### Density, transverse speed of sound and formation energy calculated for crystals of space group I4/mmm that contain chlorine

Calculated values of the density, transverse speed of sound and formation energy are reported for 8 crystals of space group I4/mmm that contain chlorine. UPET was used throughout, with PET-OMAD-S as the method.

| crystal | density (g/cm³) | transverse speed of sound (km/s) | formation energy (eV/atom) |
|---|---|---|---|
| K2Na3Cl5 | 2.093 | 2.361 | −1.87 |
| K3BrCl2 | 2.312 | 1.951 | −1.93 |
| Ca4CCl4 | 2.752 | 3.198 | −1.57 |
| CsK3I2Cl2 | 2.959 | 1.494 | −1.75 |
| Cs3KI2Cl2 | 3.372 | 1.296 | −1.77 |
| Cs2Cd2Br5Cl | 4.776 | 1.697 | −1.39 |
| Ag3BrCl2 | 6.217 | 1.168 | −0.40 |
| Pb4CCl4 | 7.443 | 0.772 | −0.26 |

In most cases, the density is lower where the transverse speed of sound is higher. This tendency does not hold for Ca4CCl4 and K2Na3Cl5. Although Ca4CCl4 has the higher transverse speed of sound of the two (3.198 km/s against 2.361 km/s), its density, 2.752 g/cm³, is higher than that of K2Na3Cl5, 2.093 g/cm³. The lowest transverse speed of sound is obtained for Pb4CCl4, with 0.772 km/s, and the highest for Ca4CCl4, with 3.198 km/s.